Computed density and volume per atom across crystals that contain beryllium

Below are the density and volume per atom for 10 crystals that contain beryllium, calculated with PBE as implemented in VASP. The mean atomic mass column comes straight from the chemical formula rather than from the calculations.

\begin{tabular}{lrrr}
\hline
crystal & mean atomic mass (u) & density (g/cm³) & volume per atom (Å³) \\
\hline
Be7S (I-4m2) & 11.89 & 1.47 & 13.46 \\
Be3Te2Se (F222) & 60.20 & 4.37 & 22.88 \\
Be2CdSe3 (Cmc2\_1) & 61.22 & 4.90 & 20.73 \\
Be3Te4 (C2) & 76.78 & 5.15 & 24.76 \\
Be2Cd (Pnnm) & 43.48 & 5.34 & 13.53 \\
Be2TlSi2 (I4/mmm) & 55.71 & 5.75 & 16.10 \\
TbBe2H2 (P6/mmm) & 35.79 & 5.96 & 9.97 \\
BeCd4Te (P3m1) & 97.71 & 6.66 & 24.35 \\
BeBi2C2 (P-6m2) & 90.20 & 7.12 & 21.05 \\
DyBe (P4mm) & 85.76 & 8.14 & 17.49 \\
\hline
\end{tabular}

Looking at the volume per atom, the extremes are Be3Te4 at 24.76 Å³ and TbBe2H2 at 9.97 Å³. There is a general tendency for the mean atomic mass to be higher where the volume per atom is larger, with some exceptions. One pair that goes against the trend is Be3Te2Se and DyBe. The volume per atom is 22.88 Å³ for Be3Te2Se and 17.49 Å³ for DyBe, while the mean atomic mass is 60.20 u and 85.76 u, so the mean atomic mass of Be3Te2Se is lower despite its larger volume per atom. Taking only the 3 crystals that contain tellurium, the average volume per atom is 24.00 Å³, compared with 16.05 Å³ for those that do not.